## Minimum optical phonon frequency and Debye temperature across crystals that contain scandium

The table below lists 8 crystals that contain scandium with their minimum optical phonon frequency and Debye temperature, all of them calculated with PET-OMat-S+D3(BJ) in UPET.

<table>
<tr><th>crystal</th><th>structure</th><th>min. optical phonon at Γ (cm⁻¹)</th><th>elastic Debye temperature (K)</th></tr>
<tr><td>Sc3Al2N5</td><td>Immm</td><td>93.4</td><td>932</td></tr>
<tr><td>Sc7InN8</td><td>P2/m</td><td>117.3</td><td>793</td></tr>
<tr><td>Sc5InN6</td><td>P4/mmm</td><td>101.6</td><td>769</td></tr>
<tr><td>YSc2N3</td><td>C2/m</td><td>145.2</td><td>762</td></tr>
<tr><td>Sc4InN5</td><td>I4/m</td><td>174.3</td><td>750</td></tr>
<tr><td>LaSc6InN8</td><td>C2/m</td><td>-195.7</td><td>660</td></tr>
<tr><td>Sc2Ga3InN6</td><td>P3m1</td><td>67.4</td><td>643</td></tr>
<tr><td>Y2ScInN4</td><td>C2/m</td><td>113.4</td><td>578</td></tr>
</table>

Sc4InN5 comes out with the highest minimum optical phonon frequency in the table, 174.3 cm⁻¹, while LaSc6InN8 has the lowest, -195.7 cm⁻¹. Sorting by Debye temperature leaves the minimum optical phonon frequencies scattered, so for this set there is no clear link between them. The way these tables are set up, imaginary phonon frequencies appear as negative values, so a single negative entry is enough to say the structure isn't stable in this form.